Listed below are 10 point defects in crystals that contain germanium together with their maximum shift of a host atom and defect formation energy. These values were obtained from PBE calculations in CP2K.

| crystal | crystal structure | defect | max. shift of a host atom (Å) | defect formation energy (eV) |
|---|---|---|---|---|
| Si3Ge13 | Cm | H interstitial, cell of 33 atoms | 0.7 | 1.11 |
| Ge4Te3S | Pm | Te-on-Ge antisite (site 4 of 4), cell of 32 atoms | 0.6 | 1.19 |
| Si2GeSn3 | P3m1 | O interstitial, cell of 25 atoms | 0.5 | -2.01 |
| Si13Ge3 | Cm | Si vacancy (site 2 of 13), cell of 31 atoms | 0.4 | 2.97 |
| SiGe2Pb | P3m1 | Si vacancy, cell of 35 atoms | 0.4 | -0.04 |
| Ge2N2O | Cmc2_1 | Li interstitial, cell of 31 atoms | 0.3 | -0.82 |
| Si2Ge3SnN8 | Imm2 | Sn-on-Si antisite, cell of 28 atoms | 0.2 | 4.10 |
| TiTa2Si4Ge2 | C2 | Ti-on-Si antisite (next to 5 Si, 2 Ta and 3 Ti), cell of 27 atoms | 0.1 | 1.00 |
| SiGe2Sn | P-4m2 | Si-on-Ge antisite, cell of 32 atoms | 0.1 | 0.12 |
| Si3Ge2SnC2 | P3m1 | Si-on-Ge antisite (3-fold site), cell of 32 atoms | 0.0 | -0.23 |

The maximum shift of a host atom ranges from 0.0 Å for the Si-on-Ge antisite in Si3Ge2SnC2 to 0.7 Å for the H interstitial in Si3Ge13. No clear relation between defect formation energy and maximum shift of a host atom is apparent in this table. For the 4 crystals in the table that contain tin, the mean maximum shift of a host atom amounts to 0.2 Å. The remaining crystals average 0.4 Å. Only neutral defects are considered here. Atoms added or removed are exchanged with the pure elements.